What follows are the calculated maximum zone-centre phonon frequency without LO shift, Young's modulus, bulk modulus and effective electron mass of 8 crystals that contain hafnium. The method was r2SCAN, and the program was the unnamed code.

```
crystal	structure	max. phonon at Γ, no LO shift (cm⁻¹)	Young's modulus (GPa)	bulk modulus (GPa)	electron mass (mₑ)
Ba2HfPbO6	P4/mmm	699.1	219.27	147.39	0.2
Lu2MgHfO6	R3	673.8	197.80	152.28	0.5
Sr2HfPbO6	Fm-3m	818.2	206.16	153.12	0.3
Ba3Hf2PbO9	P4/mmm	726.9	237.19	154.78	0.4
Ba3Hf2SnO9	P4/mmm	733.1	263.96	166.90	0.5
Sr2HfGeO6	Fm-3m	850.2	283.64	188.00	0.9
HfO2	I4_1/amd	654.5	136.17	195.31	0.6
MgHfAl2O6	R3	720.4	277.36	195.43	0.8
```

As a rule, the maximum zone-centre phonon frequency without LO shift is higher where the Young's modulus is higher. MgHfAl2O6 and Sr2HfPbO6 go against this tendency. MgHfAl2O6 has the higher Young's modulus, 277.36 GPa against 206.16 GPa. Yet its maximum zone-centre phonon frequency without LO shift is lower, 720.4 cm⁻¹ against 818.2 cm⁻¹. The maximum zone-centre phonon frequency without LO shift is highest for Sr2HfGeO6 (850.2 cm⁻¹) and lowest for HfO2 (654.5 cm⁻¹).